## Crystals of two elements, calculated minimum direct gaps

The following table contains calculated minimum direct gaps for 10 crystals of two elements. The calculations used PBE0 as implemented in VASP 6.6.1. The structures used here had been relaxed previously with a separate method, r2SCAN+D3(BJ). The column of mean atomic mass depends only on the formula of each crystal, not on the calculations.

| crystal | structure | minimum direct gap (eV) | mean atomic mass (u) |
|---|---|---|---|
| RuO4 | C2/c | 4.305 | 33.01 |
| P4S5 | P2_1/m | 4.046 | 31.58 |
| BTe | R-3m | 4.006 | 69.20 |
| P2S3 | P2_1/c | 3.946 | 31.63 |
| As2S3 | P2_1/c | 3.712 | 49.20 |
| AlTe | R-3m | 2.894 | 77.29 |
| NbBr4 | C2/m | 2.536 | 82.50 |
| Bi2S3 | Pnnm | 1.825 | 102.83 |
| InTe | R-3m | 1.414 | 121.21 |
| BiSe | P-3m1 | 0.757 | 143.98 |

Of the crystals listed, RuO4 has the largest minimum direct gap (4.305 eV) and BiSe the smallest (0.757 eV). In general, the mean atomic mass is lower where the minimum direct gap is larger. Contrary to this tendency, the mean atomic mass of RuO4 (33.01 u) is higher than that of P4S5 (31.58 u), even though the minimum direct gap of RuO4 (4.305 eV) is larger than that of P4S5 (4.046 eV).